### Crystals of space group P3m1: volume per atom and minimum direct gap

We calculated the volume per atom and minimum direct gap of 16 crystals of space group P3m1. The method was PBE, and the program was the unnamed code.

```json
[
  {"crystal": "NaCuCl2", "volume per atom (Å³)": 24.319, "minimum direct gap (eV)": 1.0},
  {"crystal": "MgZn4SnO6", "volume per atom (Å³)": 13.275, "minimum direct gap (eV)": 0.6},
  {"crystal": "Zn5CdSe6", "volume per atom (Å³)": 24.543, "minimum direct gap (eV)": 0.8},
  {"crystal": "Zn5CdTe6", "volume per atom (Å³)": 30.591, "minimum direct gap (eV)": 0.8},
  {"crystal": "Al3Ga5N8", "volume per atom (Å³)": 11.342, "minimum direct gap (eV)": 2.3},
  {"crystal": "Al2Ga3InN6", "volume per atom (Å³)": 12.054, "minimum direct gap (eV)": 1.0},
  {"crystal": "ZnS", "volume per atom (Å³)": 20.168, "minimum direct gap (eV)": 2.0},
  {"crystal": "ZrZnSeC", "volume per atom (Å³)": 19.969, "minimum direct gap (eV)": 0.8},
  {"crystal": "MgZnTe2", "volume per atom (Å³)": 31.991, "minimum direct gap (eV)": 1.2},
  {"crystal": "YAl2N3", "volume per atom (Å³)": 13.048, "minimum direct gap (eV)": 2.6},
  {"crystal": "Zn5CdS6", "volume per atom (Å³)": 21.089, "minimum direct gap (eV)": 1.6},
  {"crystal": "MgPbS2", "volume per atom (Å³)": 28.898, "minimum direct gap (eV)": 1.8},
  {"crystal": "Zn7CdS8", "volume per atom (Å³)": 20.847, "minimum direct gap (eV)": 1.6},
  {"crystal": "MgCd2O3", "volume per atom (Å³)": 15.270, "minimum direct gap (eV)": 0.3},
  {"crystal": "MgSn5O6", "volume per atom (Å³)": 20.637, "minimum direct gap (eV)": 1.2},
  {"crystal": "HfSi3C4", "volume per atom (Å³)": 11.820, "minimum direct gap (eV)": 1.2}
]
```

The data give no sign of a systematic connection between volume per atom and minimum direct gap. Of all crystals listed, MgZnTe2 has the largest volume per atom (31.991 Å³). Al3Ga5N8 has the smallest volume per atom (11.342 Å³). Of the crystals listed, 3 contain aluminium. These have a mean volume per atom of 12.148 Å³, compared with 21.801 Å³ for the remainder. In the series Zn5CdS6 21.089 Å³, Zn5CdSe6 24.543 Å³, Zn5CdTe6 30.591 Å³, one element moves down its group. The volume per atom rises at each step.

PBE usually gives volumes slightly larger than measured ones. The densities are therefore slightly too low.